We calculated the band gap and volume per atom of 11 crystals of space group P-3m1 that contain oxygen at the PBEsol level with SIESTA 5.4.2. The values are listed in the table below.

| crystal | band gap (eV) | volume per atom (Å³) |
|---|---|---|
| La2O3 | 3.80 | 16.07 |
| ScTlCu2O4 | 0.00 | 13.91 |
| HfSiO4 | 4.29 | 22.52 |
| MgCd2O3 | 0.60 | 11.88 |
| Lu2O3 | 3.77 | 12.57 |
| La2YScO6 | 1.44 | 15.93 |
| Zr2NbO6 | 0.00 | 10.69 |
| Ba3SrTa2O9 | 3.35 | 15.35 |
| HfAl2CdO6 | 1.67 | 11.24 |
| MnCoO2 | 0.00 | 8.74 |
| ScInAg2O4 | 0.72 | 14.23 |

The mean band gap is 0.72 eV for the 3 crystals that contain scandium and 2.19 eV for those that do not. Crystals with a larger band gap generally also have a larger volume per atom, although the trend is not without exceptions. The trend does not hold for Lu2O3 and La2YScO6. The band gap is larger for Lu2O3 (3.77 eV) than for La2YScO6 (1.44 eV), but the volume per atom of Lu2O3, 12.57 Å³, is smaller than the 15.93 Å³ of La2YScO6.

The band gaps reported here, obtained with PBEsol, are likely to be somewhat smaller than the measured values.